### A survey of density and volume per atom in crystals with the bcc structure

The table below lists the density and volume per atom of 13 crystals with the bcc structure, all calculated with PBE in the unnamed code.

| crystal | density (g/cm³) | volume per atom (Å³) |
|---|---|---|
| Eu | 6.0 | 42.26 |
| Na | 1.0 | 36.95 |
| I | 5.9 | 35.86 |
| Sb | 7.4 | 27.28 |
| Mg | 1.8 | 22.94 |
| Au | 18.2 | 18.00 |
| W | 18.9 | 16.14 |
| Re | 20.5 | 15.08 |
| Tc | 11.0 | 14.61 |
| Si | 3.2 | 14.61 |
| V | 6.3 | 13.47 |
| F | 3.1 | 10.15 |
| C | 3.0 | 6.68 |

The volume per atom spans a range from 6.68 Å³ for C to 42.26 Å³ for Eu. The density does not follow the volume per atom in any recognisable way across this set. To obtain the density, divide the mean atomic mass in u by the volume per atom in Å³, then multiply by 1.6605 to express it in g/cm³.